Mean nearest-neighbour distance, density and formation energy of crystals of space group Pmm2

For 7 crystals of space group Pmm2, the table gives mean nearest-neighbour distance, density and formation energy. The values come from PBE calculations that I run in GPAW 26.7.0.

```json
[
  {"crystal": "ZrSbS2", "mean nearest-neighbour distance (Å)": 2.6891, "density (g/cm³)": 5.1, "formation energy (eV/atom)": -0.759},
  {"crystal": "RbLaAl2Ge2", "mean nearest-neighbour distance (Å)": 2.8017, "density (g/cm³)": 4.4, "formation energy (eV/atom)": -0.259},
  {"crystal": "YAgSO", "mean nearest-neighbour distance (Å)": 2.3109, "density (g/cm³)": 5.4, "formation energy (eV/atom)": -1.634},
  {"crystal": "Hf3Si2Ge2SnO16", "mean nearest-neighbour distance (Å)": 1.8905, "density (g/cm³)": 7.1, "formation energy (eV/atom)": -2.412},
  {"crystal": "Cd4TeSe2S", "mean nearest-neighbour distance (Å)": 2.6454, "density (g/cm³)": 5.3, "formation energy (eV/atom)": -0.582},
  {"crystal": "AlGaBiAs", "mean nearest-neighbour distance (Å)": 2.5927, "density (g/cm³)": 5.6, "formation energy (eV/atom)": -0.137},
  {"crystal": "TaNb3Bi4", "mean nearest-neighbour distance (Å)": 2.8849, "density (g/cm³)": 11.6, "formation energy (eV/atom)": 0.343}
]
```

Hf3Si2Ge2SnO16 has the lowest formation energy, −2.412 eV/atom, and TaNb3Bi4 the highest, 0.343 eV/atom. On the whole, the formation energy rises with the mean nearest-neighbour distance: where the mean nearest-neighbour distance is larger, the formation energy tends to be higher too. Compare ZrSbS2 with AlGaBiAs. The mean nearest-neighbour distance is 2.6891 Å for ZrSbS2 and 2.5927 Å for AlGaBiAs. The formation energy is −0.759 eV/atom and −0.137 eV/atom. So ZrSbS2 has the larger mean nearest-neighbour distance and yet the lower formation energy.